## Calculated distance to the site's neighbours and maximum gap near the Fermi level for bismuth-doped crystals

Calculated data: distance to the site's neighbours and maximum gap near the Fermi level of 7 bismuth-doped crystals. Method: PBEsol. Program: GPAW.

```
crystal  crystal structure                                                              defect  mean distance to neighbours (Å)  max. gap near the Fermi level (eV)
SiS2                P2_1/c                                          Bi-doped, cell of 36 atoms                           2.6167                               1.436
GaS                      –                                   Bi-doped, sheet, cell of 36 atoms                           2.7432                               1.743
GeTe                   R3m  Bi-doped, +1% biaxial strain in the (0001) plane, cell of 32 atoms                           2.9498                               0.243
CaH2                  Pnma                                          Bi-doped, cell of 24 atoms                           2.4789                               1.355
CdPbSeS                R3m                                          Bi-doped, cell of 28 atoms                           2.9084                               0.467
SiO2              P4_12_12                                          Bi-doped, cell of 24 atoms                           2.0981                               4.010
ZnTe           zinc blende                                          Bi-doped, cell of 32 atoms                           2.6320                               1.033
```

- The largest distance to the site's neighbours is that of Bi-doped GeTe, at 2.9498 Å. The smallest distance to the site's neighbours is that of Bi-doped SiO2, at 2.0981 Å.
- A larger distance to the site's neighbours mostly goes with a smaller maximum gap near the Fermi level in this table.
- An example that breaks the trend is Bi-doped GaS, whose distance to the site's neighbours of 2.7432 Å is larger than the 2.4789 Å of Bi-doped CaH2, but whose maximum gap near the Fermi level of 1.743 eV is larger than the 1.355 eV of Bi-doped CaH2.